**Worked example: outward shift of the neighbours and maximum shift of a host atom of carbon vacancies**

Here are 13 carbon vacancies together with their outward shift of the neighbours and maximum shift of a host atom. These values are calculated, not measured: the method is PBE, and the program is VASP.

| crystal | crystal structure | defect | mean outward shift of neighbours (Å) | max. shift of a host atom (Å) |
|---|---|---|---|---|
| MgHgB4C4 | P2/m | C vacancy (site 1 of 2), cell of 39 atoms | 0.51 | 0.80 |
| MoSi4C5 | P3m1 | C vacancy (site 4 of 5), cell of 39 atoms | 0.20 | 0.65 |
| Si4GeC3 | P-43m | C vacancy, cell of 31 atoms | 0.08 | 0.42 |
| Zr3NbC4 | R-3m | C vacancy (next to 6 Zr), cell of 31 atoms | 0.08 | 0.08 |
| HfTi2CN2 | P3m1 | C vacancy, cell of 23 atoms | 0.07 | 0.10 |
| SiC4 | R3m | C vacancy (site 7 of 8), cell of 39 atoms | 0.07 | 0.12 |
| TaNbC2 | R-3m | C vacancy (next to 3 Nb and 3 Ta), cell of 31 atoms | 0.06 | 0.06 |
| HfTaAlC | P-3m1 | C vacancy (next to 6 Hf), cell of 31 atoms | 0.06 | 0.06 |
| Si6GeC5 | P31m | C vacancy (site 1 of 2), cell of 35 atoms | -0.06 | 0.38 |
| TiSi5C6 | P3m1 | C vacancy (site 5 of 6), cell of 47 atoms | -0.08 | 0.09 |
| TiSiC2 | P6_3mc | C vacancy (next to 1 Si and 3 Ti), cell of 31 atoms | -0.12 | 0.17 |
| TaSiC2 | P6_3mc | C vacancy (next to 1 Si and 3 Ta), cell of 31 atoms | -0.12 | 0.18 |
| Si2GeC | P3m1 | C vacancy (site 1 of 2), cell of 31 atoms | -0.28 | 1.44 |

The 3 crystals that contain germanium have a mean maximum shift of a host atom of 0.75 Å. For the others, the mean is 0.23 Å. The outward shift of the neighbours and the maximum shift of a host atom do not seem to follow each other here in any clear way.